### Change in volume per atom and distance to the site's neighbours of point defects in crystals that contain aluminium: Calculated Values

The table lists the change in volume per atom and distance to the site's neighbours of 10 point defects in crystals that contain aluminium, calculated with PBE in GPAW 26.7.0.

| crystal | crystal structure | defect | change in volume (%) | mean distance to neighbours (Å) |
|---|---|---|---|---|
| Ti4Al11Ni | P4mm | 9.09% Si | -1.46 | 2.790 |
| GaAl3As4 | P-4m2 | Ni-doped, cell of 32 atoms | -1.17 | 2.353 |
| AlFe | CsCl type | Si-doped, cell of 32 atoms | -0.65 | 2.397 |
| Al2SbP | P-4m2 | Si-doped, cell of 32 atoms | -0.37 | 2.501 |
| Al5CuMo2 | P4/mmm | 12.5% V | -0.30 | 2.689 |
| AlNi | Cmmm | 25% Mn, +1.6% biaxial strain in the (110) plane | 0.06 | 2.513 |
| Zn2Al5 | C2/m | 6.67% Ge | 0.65 | 2.869 |
| Ti3Nb3Al2C4 | P-3m1 | 11.1% Sc | 0.92 | 2.220 |
| AlInS3 | R-3 | Cl-doped, cell of 30 atoms | 2.13 | 2.768 |
| AlIn5N6 | P3m1 | As-doped, cell of 48 atoms | 2.82 | 2.482 |

No clear link between the change in volume per atom and the distance to the site's neighbours appears in these data. The change in volume per atom ranges from -1.46 % for Ti4Al11Ni with 9.09% Si to 2.82 % for As-doped AlIn5N6.